### Calculated density and mean nearest-neighbour distance of crystals of space group Cm

This page gathers density and mean nearest-neighbour distance for 14 crystals of space group Cm. None of these numbers are measured. They come from PET-OMat-S+D3(BJ) calculations run in UPET. The mean atomic mass column is not computed by the method. It is fixed by the formula of each crystal.

\begin{tabular}{lrrr}
\hline
crystal & density (g/cm³) & mean nearest-neighbour distance (Å) & mean atomic mass (u) \\
\hline
Cs6ZnSnTe6 & 4.3 & 3.13 & 124.8 \\
Bi4TeSe3S2 & 7.4 & 2.86 & 126.5 \\
In3Sb3Te5Se4 & 6.5 & 2.85 & 110.9 \\
RbKSe3 & 3.8 & 2.80 & 72.3 \\
Cs6ZnSnS6 & 3.9 & 2.79 & 83.9 \\
YBi2SbS6 & 5.5 & 2.67 & 82.1 \\
In6TeSe3S2 & 5.3 & 2.63 & 93.1 \\
ZnHgSe2 & 6.8 & 2.51 & 106.0 \\
W3SeS5 & 8.1 & 2.42 & 87.9 \\
Zn2SeS & 4.8 & 2.36 & 60.4 \\
ScAlIn2N4 & 5.3 & 2.01 & 44.7 \\
Sc2Al2GaInN6 & 4.5 & 1.96 & 34.4 \\
K2Na2H4Se3S & 2.6 & 1.92 & 33.1 \\
ScAlO3 & 3.6 & 1.87 & 24.0 \\
\hline
\end{tabular}

If you compare pairs of crystals, the one with the higher mean atomic mass mostly also has the larger mean nearest-neighbour distance. Compare ZnHgSe2 with RbKSe3: ZnHgSe2 has a higher mean atomic mass (106.0 u versus 72.3 u), and still its mean nearest-neighbour distance of 2.51 Å is smaller than the 2.80 Å of RbKSe3. The mean nearest-neighbour distance ranges from 1.87 Å for ScAlO3 up to 3.13 Å for Cs6ZnSnTe6.